We look at 8 films with (100) faces in this table. The surface energy and mean nearest-neighbour distance were calculated with PET-OMat-S, using UPET.

```json
[
  {"crystal": "Na4AgCl5(100)", "crystal structure": "Immm", "film": "8.0 Å", "surface energy (J/m²)": 0.3, "mean nearest-neighbour distance (Å)": 2.68},
  {"crystal": "ZrGa3(100)", "crystal structure": "I4/mmm", "film": "6.0 Å", "surface energy (J/m²)": 1.2, "mean nearest-neighbour distance (Å)": 2.73},
  {"crystal": "VPO4(100)", "crystal structure": "I-4", "film": "7.9 Å", "surface energy (J/m²)": 0.7, "mean nearest-neighbour distance (Å)": 1.61},
  {"crystal": "Fe2Co4Ni(100)", "crystal structure": "C2/m", "film": "14.9 Å", "surface energy (J/m²)": 2.6, "mean nearest-neighbour distance (Å)": 2.45},
  {"crystal": "NiPdGe(100)", "crystal structure": "Pmn2_1", "film": "3.9 Å", "surface energy (J/m²)": 1.3, "mean nearest-neighbour distance (Å)": 2.39},
  {"crystal": "WP(100)", "crystal structure": "Pnma", "film": "11.4 Å", "surface energy (J/m²)": 2.1, "mean nearest-neighbour distance (Å)": 2.46},
  {"crystal": "CaNi2Si2(100)", "crystal structure": "I4/mmm", "film": "6.0 Å", "surface energy (J/m²)": 1.3, "mean nearest-neighbour distance (Å)": 2.40},
  {"crystal": "Ni3Sn(100)", "crystal structure": "Pmmn", "film": "8.4 Å", "surface energy (J/m²)": 1.4, "mean nearest-neighbour distance (Å)": 2.56}
]
```

The mean nearest-neighbour distance and the surface energy do not follow each other in any clear way in this set.